# Point defects in crystals that contain zinc: calculated change in volume per atom and distance to the site's neighbours

The following table gives calculated change in volume per atom and distance to the site's neighbours for 8 point defects in crystals that contain zinc. The calculations used PBEsol+U and were carried out in Quantum ESPRESSO 7.5.

```
crystal    crystal structure                                            defect  change in volume (%)  mean distance to neighbours (Å)
MgZn2CdO4                 Pm                                             25% N                   0.5                             2.05
MgZnO2                 P-6m2                                             25% N                   2.1                             2.06
ZnO                rock salt                                             25% N                   0.0                             2.14
CaZn3O4                  R3m                                             25% F                   6.9                             2.16
BaZn2O3                 Immm                                            25% In                   6.7                             2.19
MgZn3S4                 Pmm2      25% P, +3% biaxial strain in the (001) plane                   1.8                             2.46
ZnTe                   I-4m2   25% Cl, +1.2% biaxial strain in the (001) plane                  -2.2                             2.59
ZnS                 wurtzite  25% Br, −0.5% biaxial strain in the (0001) plane                   9.7                             2.72
```

The distance to the site's neighbours spans a range from 2.05 Å for MgZn2CdO4 with 25% N up to 2.72 Å for ZnS with 25% Br. The change in volume per atom and the distance to the site's neighbours of these crystals do not follow each other in any clear way. Averaged over the 5 crystals that contain oxygen, the distance to the site's neighbours is 2.12 Å, compared with 2.59 Å for the remaining crystals.